### Crystals that contain lead: band gap and elastic constant C12

This brief covers 8 crystals that contain lead. The band gap and elastic constant C12 in the table come from my r2SCAN calculations in the unnamed code.

```
crystal             band gap (eV)  C12 (GPa)
TaAlPb2O6 (Fm-3m)             3.2      139.4
GaPb2SbO6 (P4/mmm)            1.4      111.5
AuPb (NiAs type)              0.0       62.1
Ba2TiPbO6 (P4mm)              1.4       82.7
Sn3PbS4 (Pm-3m)               0.0       18.1
Cu2PbS2 (I4/mmm)              0.3       41.1
GePb2C (P-4m2)                0.0       53.3
PbS (zinc blende)             0.9       37.8
```

Averaged over the 3 crystals that contain oxygen, the band gap is 2.0 eV, against 0.2 eV for the rest. I see a tendency for a larger band gap to go with a higher elastic constant C12. It is not without exceptions. PbS and AuPb do not fit the tendency. With 0.9 eV against 0.0 eV, PbS has the larger band gap, while its elastic constant C12 of 37.8 GPa is lower than the 62.1 GPa of AuPb.